# Crystals of space group P6_3/mmc and their Fermi velocity and density of states near the Fermi level

We look at the Fermi velocity and density of states near the Fermi level of 15 crystals of space group P6_3/mmc. The numbers are calculated, not measured. The method is PBEsol, and the program is Quantum ESPRESSO. The column for mean atomic mass comes from the chemical formula alone.

```
crystal	mean atomic mass (u)	mean Fermi velocity (×10⁵ m/s)	DOS within 0.2 eV of the Fermi level (states/eV per atom)
Al	27.0	12.7	0.401
NiO	37.3	3.1	1.034
CrP	41.5	2.1	0.850
MnSi	41.5	3.2	0.888
FeSi	42.0	2.8	1.097
NiSi	43.4	7.1	0.480
CoSi	43.5	3.5	0.850
Co	58.9	3.4	0.866
AgB	59.3	6.1	0.244
CrGe	62.3	2.2	0.459
FeAs	65.4	2.4	1.286
Ge	72.6	12.5	0.454
PtB	102.9	5.7	0.400
SbTe	124.7	5.2	0.713
La	138.9	3.0	1.497
```

The range of the Fermi velocity runs from 2.1 ×10⁵ m/s for CrP to 12.7 ×10⁵ m/s for Al. Look at the Fermi velocity and the density of states near the Fermi level side by side. Where the Fermi velocity is higher, the density of states near the Fermi level is mostly lower. MnSi and CrGe do not fit the tendency. MnSi has a higher Fermi velocity (3.2 ×10⁵ m/s, against 2.2 ×10⁵ m/s for CrGe). Its density of states near the Fermi level is higher all the same (0.888 states/eV per atom, against 0.459 states/eV per atom).